Crystals that contain lutetium and their mean nearest-neighbour distance and density

I ran 9 crystals that contain lutetium through UPET at the PET-MAD-S 1.6 level. The table gives their mean nearest-neighbour distance and density. The mean atomic mass isn't a calculated result. It follows from the formula.

```
crystal,structure,mean nearest-neighbour distance (Å),mean atomic mass (u),density (g/cm³)
LuGa2InO6,R3,1.9899,53,7.71
LuH2,fluorite,2.1558,59,9.53
LuY3N4,Pm-3m,2.4328,62,7.17
Cs2NaLuCl6,Fm-3m,2.8296,68,3.74
LuScP2,P4/mmm,2.7096,70,5.87
LuYN2,P-3m1,2.4016,73,8.70
LuBi2ClO4,P4/mmm,2.3795,87,8.78
LuScAs2,P4/mmm,2.7846,92,7.09
Lu3YMg2,C2,3.2934,110,6.70
```

For mean nearest-neighbour distance, Lu3YMg2 is at the top with 3.2934 Å. LuGa2InO6 is at the bottom with 1.9899 Å. Mean nearest-neighbour distance and density tend to go opposite ways. Where the mean nearest-neighbour distance is larger, the density is usually lower. It doesn't hold for every pair. LuBi2ClO4 has a mean nearest-neighbour distance of 2.3795 Å and LuGa2InO6 one of 1.9899 Å. Still, the density of LuBi2ClO4 (8.78 g/cm³) is higher than that of LuGa2InO6 (7.71 g/cm³). Cs2NaLuCl6 and LuScAs2 are close in mean nearest-neighbour distance (2.8296 Å, 2.7846 Å) but not in density (3.74 g/cm³, 7.09 g/cm³).